Point defects in crystals that contain sulfur: substitution energy, distance to the site's neighbours and change in volume per atom

The table lists the substitution energy, distance to the site's neighbours and change in volume per atom of 13 point defects in crystals that contain sulfur, calculated with PET-OMat-S+D3(BJ) in UPET.

```
crystal,crystal structure,defect,substitution energy (eV),mean distance to neighbours (Å),change in volume (%)
TiPb2S6,P-3m1,"Al-doped, cell of 36 atoms",-2.1,2.439,-2.8
CuInS2,I-42d,"Co-doped, cell of 32 atoms",0.6,2.258,0.1
CdCu2GeS4,Pmn2_1,"Ga-doped, cell of 32 atoms",-0.7,2.278,0.1
Al2CS,P3m1,"Ga-doped, cell of 36 atoms",0.8,1.933,0.2
MgZn2SeS2,P3m1,"As-doped, +1.5% biaxial strain in the (0001) plane, cell of 24 atoms",2.0,2.407,0.2
WSeS,P3m1,"As-doped, cell of 36 atoms",1.7,2.564,0.2
WMoSe2S2,P-6m2,"Ga-doped, cell of 24 atoms",3.6,2.584,0.8
In4Se3S,P3m1,"Cl-doped, cell of 32 atoms",0.0,2.735,1.1
CdS,wurtzite,"Br-doped, cell of 36 atoms",0.2,2.846,1.5
HfS2,CdI2 type,"Er-doped, cell of 27 atoms",0.3,2.658,2.2
ZrHfS4,P-3m1,"I-doped, cell of 24 atoms",0.4,2.933,2.7
Sn3Se5S,P3m1,"I-doped, cell of 36 atoms",0.0,3.063,2.7
Rb2MnS2,Ibam,"Bi-doped, cell of 30 atoms",2.0,2.823,4.3
```

Of the crystals listed, I-doped Sn3Se5S has the largest distance to the site's neighbours (3.063 Å) and Ga-doped Al2CS the smallest distance to the site's neighbours (1.933 Å). In most cases, a larger distance to the site's neighbours goes with a larger change in volume per atom. The tendency does not hold for Al-doped TiPb2S6 and Ga-doped Al2CS. The distance to the site's neighbours of Al-doped TiPb2S6 is larger, 2.439 Å against 1.933 Å, but its change in volume per atom, -2.8 %, is smaller than that of Ga-doped Al2CS, 0.2 %. The distance to the site's neighbours of Al-doped TiPb2S6 (2.439 Å) is close to that of As-doped MgZn2SeS2 (2.407 Å), whereas the change in volume per atom differs markedly, at -2.8 % and 0.2 %.

The defects considered are neutral. Their energies are given relative to the pure elements as the source and sink of atoms.